PET-OMat-S calculations in UPET give the mean nearest-neighbour distance and surface energy of the 19 films that contain indium listed here.

```
crystal	crystal structure	film	mean nearest-neighbour distance (Å)	surface energy (J/m²)
In2O3(100)	Pbcn	11.9 Å	2.141	1.0
AlInSbAs(110)	P222_1	4.4 Å	2.549	0.4
InNiPdSb(100)	Pmn2_1	7.3 Å	2.574	0.9
Li2InNi(110)	F-43m	10.8 Å	2.605	0.9
Ti2In5(100)	P4/mbm	5.0 Å	2.886	1.0
Al2In2CoAu(11-20)	R-3m	8.4 Å	2.509	0.9
In3SbP2(100)	Imm2	8.7 Å	2.610	0.4
In3Ni2(0001)	P-3m1	15.9 Å	2.651	0.9
In2BAs3(11-20)	P3m1	6.1 Å	2.325	0.1
AlIn3Pt2(010)	Cmmm	12.5 Å	2.654	0.9
InAu2BiSb2(11-20)	R3m	9.3 Å	2.796	0.4
TiInAs2(11-20)	P3m1	4.2 Å	2.688	0.4
GaInSb2(11-20)	R3m	6.7 Å	2.733	0.4
GaInSbP(11-20)	P3m1	6.3 Å	2.520	0.3
AlInP2(11-20)	P3m1	18.0 Å	2.416	0.6
Sc2InN3(10-10)	P-3m1	11.3 Å	2.140	2.6
Sc4InN5(110)	I4/mmm	9.0 Å	2.205	1.0
InN(11-20)	wurtzite	5.4 Å	2.111	1.3
HfIn(010)	Pnma	4.1 Å	2.934	1.1
```

In this table, surface energy and mean nearest-neighbour distance show no clear relation. The mean nearest-neighbour distance is largest for HfIn(010) and smallest for InN(11-20), at 2.934 Å and 2.111 Å.